**Calculated volume per atom and density of crystals of space group P6_3/mmc that contain palladium**

Listed below are 10 crystals of space group P6_3/mmc that contain palladium together with their volume per atom and density. These values were obtained from calculations with SevenNet-l3i5 performed in SevenNet. The column for the mean atomic mass was determined by the formula of each compound, not by the calculations.

| crystal | mean atomic mass (u) | volume per atom (Å³) | density (g/cm³) |
|---|---|---|---|
| CoPdSi | 64 | 12.442 | 8.61 |
| LaInPd2 | 117 | 22.442 | 8.63 |
| Fe2Pd | 73 | 13.607 | 8.87 |
| Pd2Si | 80 | 14.545 | 9.17 |
| Ni3Pd | 71 | 12.112 | 9.68 |
| Ni2Pd | 75 | 12.660 | 9.79 |
| Pd2Ge | 95 | 15.407 | 10.26 |
| Pd | 106 | 15.497 | 11.40 |
| PdPtSi | 110 | 14.618 | 12.48 |
| PdPt2 | 166 | 15.922 | 17.26 |

Crystals with a higher mean atomic mass generally also had a larger volume per atom. This did not hold for Ni3Pd and CoPdSi. The mean atomic mass of Ni3Pd, 71 u, exceeded that of CoPdSi, 64 u, but the volume per atom of Ni3Pd was smaller, at 12.112 Å³ against 12.442 Å³. The largest volume per atom in the table was found for LaInPd2 (22.442 Å³), the smallest for Ni3Pd (12.112 Å³).